**Calculated mean nearest-neighbour distance, band gap, surface energy and ionisation energy for films that contain tellurium**

We run HSE06 calculations in the unnamed plane-wave code on 12 films that contain tellurium and collect their mean nearest-neighbour distance, band gap, surface energy and ionisation energy in the table below.

| crystal | crystal structure | film | mean nearest-neighbour distance (Å) | band gap (eV) | surface energy (J/m²) | ionisation energy (eV) |
|---|---|---|---|---|---|---|
| TeO2(100) | P2_12_12_1 | 8.6 Å | 1.8583 | 3.759 | 0.47 | 7.41 |
| Zn4BeTe2Se3(100) | Imm2 | 4.0 Å | 2.3727 | 2.975 | 0.24 | 5.89 |
| Zn2BeTeSe2(11-20) | P3m1 | 6.0 Å | 2.3278 | 2.707 | 0.40 | 6.19 |
| MgTe(11-20) | NiAs type | 8.4 Å | 2.8638 | 2.579 | 0.23 | 6.31 |
| Zn2Cd3Te3S2(11-20) | R3m | 8.5 Å | 2.5377 | 2.353 | 0.15 | 5.96 |
| MgAg2GeTe4(100) | I-42m | 6.3 Å | 2.6445 | 2.185 | 0.15 | 5.94 |
| Sc2TeS2(010) | Immm | 10.1 Å | 2.5684 | 2.122 | 0.35 | 5.98 |
| ZnCd4Te4Se(100) | I-4m2 | 6.7 Å | 2.6979 | 2.061 | 0.27 | 5.73 |
| In2GeTe(110) | I-42d | 4.5 Å | 2.6845 | 1.781 | 0.35 | 5.30 |
| Sn2Te5(100) | C2/m | 17.5 Å | 2.8420 | 1.237 | 0.06 | 4.95 |
| Ga2GeTe(110) | I-42d | 16.8 Å | 2.5165 | 1.124 | 0.57 | 4.93 |
| AuSbTe(110) | C2/c | 4.2 Å | 2.6953 | 1.099 | 0.09 | 4.86 |

If we compare any two crystals, the one with the higher ionisation energy most often has the larger band gap as well. One exception shows up with Sc2TeS2(010) and Zn4BeTe2Se3(100): Sc2TeS2(010) has the higher ionisation energy (5.98 eV against 5.89 eV), and still its band gap is smaller, 2.122 eV against 2.975 eV.